Calculated shear modulus, formation energy, elastic constant C44 and bulk modulus of crystals that contain silver

Calculations with PBEsol in VASP 6.6.1 give the shear modulus, formation energy, elastic constant C44 and bulk modulus of the 12 crystals that contain silver shown in the table.

```
crystal              shear modulus (GPa)  formation energy (eV/atom)  C44 (GPa)  bulk modulus (GPa)
InAgPt2 (P4/mmm)                    63.8                      -0.315       82.1               186.0
NaAg2 (cubic Laves)                 28.2                      -0.055       34.6                58.4
CuAg (P3m1)                         40.3                       0.102       34.1               134.8
Ag3Pd (P-6m2)                       44.0                      -0.020       32.4               136.4
Ga2CuAgO4 (P-6m2)                   54.0                      -1.367       20.9               161.3
LiIn2AgSe4 (I-4)                    13.6                      -0.606       19.5                41.4
Hf2AgN3 (R-3m)                      51.8                      -1.331       17.7               189.5
SrAg2Se2 (P-3m1)                    17.1                      -0.860       10.2                57.1
Ag2WO4 (spinel)                      6.6                      -1.214       10.2                86.8
YAgO2 (R-3m)                        30.9                      -2.348       10.0               117.3
CuAgCl2 (P-4m2)                      4.6                      -0.404        4.5                46.9
NaAgCl2 (R3m)                        2.8                      -1.070        1.9                26.1
```

The shear modulus broadly follows the elastic constant C44: crystals whose elastic constant C44 is higher mostly have a higher shear modulus. Although the elastic constant C44 of NaAg2 is higher than that of Hf2AgN3 (34.6 GPa against 17.7 GPa), its shear modulus is lower (28.2 GPa against 51.8 GPa). LiIn2AgSe4 and YAgO2 also depart from the tendency: LiIn2AgSe4 has the higher elastic constant C44 (19.5 GPa against 10.0 GPa), yet its shear modulus is lower (13.6 GPa against 30.9 GPa).